### Crystals with the zinc-blende structure compared by longitudinal speed of sound, minimum direct gap, Debye temperature and elastic constant C44

Below are longitudinal speed of sound, minimum direct gap, Debye temperature and elastic constant C44 of 8 crystals with the zinc-blende structure, calculated with RPBE using SIESTA.

```
crystal,longitudinal speed of sound (km/s),minimum direct gap (eV),elastic Debye temperature (K),C44 (GPa)
CdTe,2.88,0.624,144,15.4
MgTe,3.85,2.499,200,19.3
CdS,3.95,1.245,219,23.7
ZnTe,3.74,1.283,219,29.8
ZrC,6.28,0.573,365,57.7
TiC,7.66,0.522,470,61.8
SnC,5.84,0.672,454,105.0
SiC,12.20,4.574,1160,242.1
```

SiC has the largest minimum direct gap (4.574 eV), TiC the smallest (0.522 eV). Sorting by the minimum direct gap does not sort the longitudinal speed of sound in any clear way.